### Table of refractive index, mean nearest-neighbour distance, band gap and static permittivity for crystals that contain germanium

The refractive index, mean nearest-neighbour distance, band gap and static permittivity in this table belong to 8 crystals that contain germanium and result from calculations with r2SCAN+D3(BJ) in the unnamed code.

```
crystal    structure  long-wavelength refractive index  mean nearest-neighbour distance (Å)  band gap (eV)  static relative permittivity
MgGeO3          Cmcm                             1.906                                1.924            3.8                         18.70
Mg2GeSnO6       C2/m                             1.928                                1.973            3.3                         17.19
HfGe5N8          I-4                             2.375                                1.850            2.0                         15.20
GeO2            Pbcn                             2.019                                1.862            2.9                         12.79
MgGeP2         I-42d                             2.888                                2.374            1.7                         10.52
Ge3N4         P6_3/m                             2.179                                1.830            2.7                          9.31
Mg2SiGeN4        I-4                             2.099                                1.845            4.1                          8.45
GeO2          P3_121                             1.726                                1.741            4.2                          5.98
```

The band gap is largest for GeO2 (P3_121), at 4.2 eV, and smallest for MgGeP2, at 1.7 eV. As the refractive index rises, the band gap tends to fall.

Compare Mg2SiGeN4 and Mg2GeSnO6: the refractive index is 2.099 for Mg2SiGeN4 and 1.928 for Mg2GeSnO6, while the band gap is 4.1 eV and 3.3 eV. So Mg2SiGeN4 has the higher refractive index but a larger band gap. If you average the band gap over the 4 crystals that contain oxygen, you get 3.5 eV. For the remaining crystals you get 2.6 eV.